**Crystals of three elements: maximum zone-centre phonon frequency without LO shift, refractive index and lattice thermal conductivity at 300 K**

The unnamed code was used with PBEsol to calculate the maximum zone-centre phonon frequency without LO shift, refractive index and lattice thermal conductivity at 300 K of the 6 crystals of three elements tabulated below.

```
crystal,"max. phonon at Γ, no LO shift (cm⁻¹)",long-wavelength refractive index,lattice thermal conductivity at 300 K (W/(m K))
ScInN2 (Pmmn),567.9,3.04,11.39
Zn2SeS (I-42d),314.0,2.60,17.55
Ge2SiN4 (R3m),879.2,2.52,42.34
ZrHf3O8 (P2/m),782.8,2.21,15.46
ScInO3 (R32),610.7,2.19,9.43
Y2Si2O7 (C2/m),1057.0,1.81,8.17
```

Sorting the table by refractive index shows that the maximum zone-centre phonon frequency without LO shift is mostly lower where the refractive index is higher, though not in every case. Ge2SiN4 and ScInO3 go against this tendency. The refractive index of Ge2SiN4 is higher (2.52 compared with 2.19), but its maximum zone-centre phonon frequency without LO shift, at 879.2 cm⁻¹, is higher than the 610.7 cm⁻¹ of ScInO3. Across the set, refractive index ranges from 1.81 for Y2Si2O7 to 3.04 for ScInN2.